# Ionisation energy, band gap and mean nearest-neighbour distance computed for films that contain sodium

For 11 films that contain sodium, the ionisation energy, band gap and mean nearest-neighbour distance were calculated with PBEsol in VASP and are given in the table.

```
crystal	crystal structure	film	ionisation energy (eV)	band gap (eV)	mean nearest-neighbour distance (Å)
NaC(110)	I4_1/acd	9.5 Å	4.9	3.3	1.8900
Na2CuF4(010)	P2_1/c	4.6 Å	5.5	1.2	1.9932
NaSbO2(001)	C2/c	10.9 Å	4.7	1.5	2.0646
Na3PSeS3(001)	–	14 Å, Se at the surface	5.8	2.1	2.3659
Na3SbS4(001)	I-43m	14.2 Å	6.1	2.0	2.5565
Na2AgCl3(001)	–	8 Å, Na at the surface	4.6	1.9	2.7157
K2Na4S3(111)	–	11 Å, K at the surface	2.4	1.5	2.8527
Na3Sb(0001)	P6_3/mmc	4.7 Å	2.8	0.6	3.0434
Na6BiSb(11-20)	P-6m2	10.7 Å	3.5	0.3	3.0859
Na3Bi(0001)	P6_3/mmc	4.8 Å	2.8	0.2	3.1015
NaInI2(010)	–	12 Å, Na at the surface	4.1	1.4	3.1734
```

The mean nearest-neighbour distance mostly decreases as the band gap increases. This does not hold for Na2AgCl3(001) and Na2CuF4(010). The band gap of Na2AgCl3(001) is larger, 1.9 eV against 1.2 eV, while its mean nearest-neighbour distance is larger, 2.7157 Å against 1.9932 Å. The largest band gap in the table is found for NaC(110) (3.3 eV), the smallest for Na3Bi(0001) (0.2 eV).